We calculated the formation energy, mean nearest-neighbour distance and density of 16 crystals that contain antimony with r2SCAN, using VASP, and the results are collected in the table. The column for mean atomic mass is determined by the formula alone, not by the calculations.

```
crystal       structure  formation energy (eV/atom)  mean atomic mass (u)  mean nearest-neighbour distance (Å)  density (g/cm³)
Au6SbAsO8           P23                     -0.2440                  94.2                                2.039            10.65
Pt2SbN3            P2_1                      0.4350                  92.3                                1.780            10.33
Nb6AlSb            Pm-3                     -0.2850                  88.3                                2.643             8.18
LiAuSb            P-43m                     -0.2683                 108.6                                2.777             8.13
InSb               Pmna                      0.0880                 118.3                                3.030             6.97
SrCu2Sb2         P4/nmm                     -0.5102                  91.6                                2.784             6.78
Ge4Bi3SbTe10         Pm                     -0.0976                 128.6                                2.844             6.42
ScGeSnSb3Te8         Pm                     -0.1783                 115.9                                2.924             5.99
BiSbS3             Immm                     -0.0307                  85.4                                2.629             5.58
GaIn4Sb4As           Cm                     -0.2581                 109.1                                2.696             5.58
GaIn7Sb8          P-4m2                     -0.2332                 115.5                                2.811             5.57
Ba4BiSb            I4mm                     -1.0399                 146.7                                3.593             5.48
Ga5InSb4As2        P3m1                     -0.2767                  91.7                                2.572             5.47
AlIn5Sb4As2          Pm                     -0.2847                 103.2                                2.676             5.37
AlGaIn6Sb6P2       Imm2                     -0.2453                  98.6                                2.621             5.26
In2SbP              R3m                     -0.2433                  95.6                                2.632             5.24
```

No crystal in the table exceeds Au6SbAsO8 in density, which reaches 10.65 g/cm³ there, and none falls below In2SbP, at 5.24 g/cm³. In this set, the density does not follow the formation energy in any recognisable way.

Nb6AlSb and AlIn5Sb4As2 have nearly the same formation energy, -0.2850 eV/atom and -0.2847 eV/atom, yet their densities differ clearly: 8.18 g/cm³ against 5.37 g/cm³. The mean density is 5.64 g/cm³ for the 7 crystals that contain indium and 7.50 g/cm³ for all the others.